Table of mean nearest-neighbour distance and shear modulus: crystals of space group C222

The table below lists the mean nearest-neighbour distance and shear modulus of 17 crystals of space group C222, all calculated with PET-OMAD-S in UPET 0.3.1.

| crystal | mean nearest-neighbour distance (Å) | shear modulus (GPa) |
|---|---|---|
| PdPtSn8 | 2.78 | 21.08 |
| Mg3Ag5 | 2.83 | 27.39 |
| Al8Cu3Ir | 2.53 | 27.53 |
| ZnCd3P8 | 2.32 | 27.93 |
| Mg3CuAg4 | 2.76 | 28.27 |
| Si4Ge6SnPb | 2.46 | 28.84 |
| AlGa2In3As6 | 2.51 | 29.07 |
| Zn5TeSeS3 | 2.38 | 29.80 |
| Zr3TiO8 | 2.01 | 36.21 |
| SrCa3Si8 | 2.56 | 38.83 |
| Al6AsP5 | 2.38 | 41.48 |
| Si10SnC | 2.20 | 54.46 |
| Ta2NbGe6 | 2.65 | 105.38 |
| TiTa2WSi4Ge4 | 2.57 | 109.91 |
| Ti2NbVSi8 | 2.50 | 114.66 |
| HfTa2Si6 | 2.58 | 116.06 |
| Ta2VSi6 | 2.52 | 127.75 |

Knowing the mean nearest-neighbour distance of a crystal here tells you little about its shear modulus. The highest shear modulus in this set belongs to Ta2VSi6 (127.75 GPa). The lowest belongs to PdPtSn8 (21.08 GPa). For Al8Cu3Ir and Ta2VSi6 the mean nearest-neighbour distance is almost the same (2.53 Å versus 2.52 Å), yet the shear modulus of Al8Cu3Ir is 27.53 GPa and that of Ta2VSi6 is 127.75 GPa. If you split the table, the 4 crystals that contain tantalum come to a mean shear modulus of 114.78 GPa, compared with 38.89 GPa for the rest.

Keep in mind that these results say nothing about whether each crystal can be made. Some are known only from calculations.